Calculated density and volume per atom for crystals of three elements

In this experiment 8 crystals of three elements were calculated with PET-OMat-S in UPET, and their density and volume per atom are set out below. The column of mean atomic mass derives from the formula alone, not from the calculations.

| crystal | structure | density (g/cm³) | mean atomic mass (u) | volume per atom (Å³) |
|---|---|---|---|---|
| GdNbO4 | I4_1/a | 6.6 | 52.4 | 13.25 |
| SrSiO3 | cubic perovskite | 5.4 | 32.7 | 10.09 |
| FeCoC4 | R-3m | 5.7 | 27.1 | 7.85 |
| ZnSnO3 | R-3 | 6.5 | 46.4 | 11.93 |
| NaFeAs | P4/nmm | 4.7 | 51.3 | 18.09 |
| Mg2PbN2 | P-3m1 | 6.3 | 56.8 | 14.91 |
| HfFe6Si6 | P6/mmm | 7.1 | 52.5 | 12.27 |
| MnNi2Pt | R-3m | 11.9 | 91.9 | 12.85 |

No crystal in the table exceeds MnNi2Pt in density (11.9 g/cm³), and none falls below NaFeAs (4.7 g/cm³). The density and the mean atomic mass broadly go together: crystals whose density is higher mostly have a higher mean atomic mass. A departure from this is found for GdNbO4 and Mg2PbN2. Although the density of GdNbO4 is higher (6.6 g/cm³ versus 6.3 g/cm³), its mean atomic mass is lower (52.4 u versus 56.8 u). Because the atoms of Mg2PbN2 take up more room than those of GdNbO4, at 14.91 Å³ compared with 13.25 Å³, Mg2PbN2 is the less dense of the two in spite of its heavier atoms.